The table listed the volume per atom, density and formation energy of 11 crystals of space group P4mm, calculated with r2SCAN in VASP. The mean atomic mass was not a calculated result. It followed directly from the chemical formula.

```
crystal	volume per atom (Å³)	density (g/cm³)	mean atomic mass (u)	formation energy (eV/atom)
Hg3Pb3Se4S2	25.887	8.6	134	-0.3483
AgSn	21.987	8.6	113	0.1516
BaHfSb2S2	25.805	6.7	104	-1.1411
TaAlRhRu	14.559	11.7	103	-0.7277
Cu2Ag2TeSe	18.921	8.0	92	-0.0577
Al3NiPtIr	13.198	11.1	88	-0.9142
Pd3PtSi4	14.318	9.1	78	-0.4918
MnFeNiPd	13.090	8.7	69	-0.1944
ZrTiPb2O6	13.769	7.8	65	-2.6715
Ba3ZrTi2O9	13.538	6.1	50	-3.5029
Sc2GaInN4	11.363	6.0	41	-1.0875
```

The largest volume per atom was calculated for Hg3Pb3Se4S2, at 25.887 Å³, and the smallest volume per atom for Sc2GaInN4, at 11.363 Å³. The table showed a tendency for crystals of higher mean atomic mass to have a larger volume per atom. Compared with ZrTiPb2O6, Al3NiPtIr had a higher mean atomic mass, 88 u against 65 u, but a smaller volume per atom, 13.198 Å³ against 13.769 Å³, contrary to the tendency. Another exception was found for MnFeNiPd and Ba3ZrTi2O9. Although MnFeNiPd had the higher mean atomic mass, at 69 u compared with 50 u for Ba3ZrTi2O9, its volume per atom (13.090 Å³) was smaller than that of Ba3ZrTi2O9 (13.538 Å³). Although the mean atomic mass of BaHfSb2S2 (104 u) was close to that of TaAlRhRu (103 u), the volume per atom differed markedly between them, 25.805 Å³ against 14.559 Å³.